Here is what I got for 9 crystals of space group Pm-3m. The table lists their maximum zone-centre phonon frequency without LO shift and lattice parameter a, all calculated with BLYP in SIESTA.

```
crystal  max. phonon at Γ, no LO shift (cm⁻¹)   a (Å)
Ba3MgO                                    138  5.6772
ZnCd3N                                    355  4.6567
Sc3SnB                                    442  4.7096
Mg3ZnN                                    486  4.3216
Ca3MgO                                    239  5.0034
Sr3MgO                                    188  5.3553
Sc3InB                                    420  4.7405
Sc3PbB                                    441  4.7412
ZnNi3N                                    575  3.8114
```

Ba3MgO has the largest lattice parameter a in the table at 5.6772 Å, and ZnNi3N has the smallest lattice parameter a at 3.8114 Å. Crystals with a larger lattice parameter a mostly have a lower maximum zone-centre phonon frequency without LO shift, though not in every case. I'd point to Sc3PbB and ZnCd3N as one exception. The lattice parameter a is 4.7412 Å for Sc3PbB and 4.6567 Å for ZnCd3N, while the maximum zone-centre phonon frequency without LO shift is 441 cm⁻¹ for Sc3PbB and 355 cm⁻¹ for ZnCd3N, so the maximum zone-centre phonon frequency without LO shift of Sc3PbB is higher despite its larger lattice parameter a. In the series Ca3MgO 5.0034 Å, Sr3MgO 5.3553 Å, Ba3MgO 5.6772 Å, where only one element changes down a group, the lattice parameter a increases each time. Averaged over the 3 crystals that contain oxygen, the lattice parameter a is 5.3453 Å. For the rest it is 4.4968 Å.